### The density of states near the Fermi level and mean nearest-neighbour distance of crystals of three elements from calculation

For 7 crystals of three elements, the table gives the density of states near the Fermi level and mean nearest-neighbour distance as calculated with WC in SIESTA 5.4.2.

| crystal | structure | DOS within 0.2 eV of the Fermi level (states/eV per atom) | mean nearest-neighbour distance (Å) |
|---|---|---|---|
| Ga2SbP | P3m1 | 0.05 | 2.4525 |
| Hf2TaC3 | I4/mmm | 0.22 | 2.2492 |
| TiPtSi2 | P2_1/m | 0.33 | 2.4760 |
| LaRu2P2 | I4/mmm | 0.49 | 2.5129 |
| NaFeAs | P4/nmm | 0.53 | 2.5421 |
| ZrTi3Si4 | Pmmm | 0.56 | 2.6325 |
| Na2HgCl3 | P-3m1 | 0.67 | 2.8371 |

Crystals with a higher density of states near the Fermi level tend to have a larger mean nearest-neighbour distance. Hf2TaC3 runs against this tendency: its density of states near the Fermi level is higher than that of Ga2SbP (0.22 states/eV per atom vs. 0.05 states/eV per atom), but its mean nearest-neighbour distance is smaller (2.2492 Å vs. 2.4525 Å).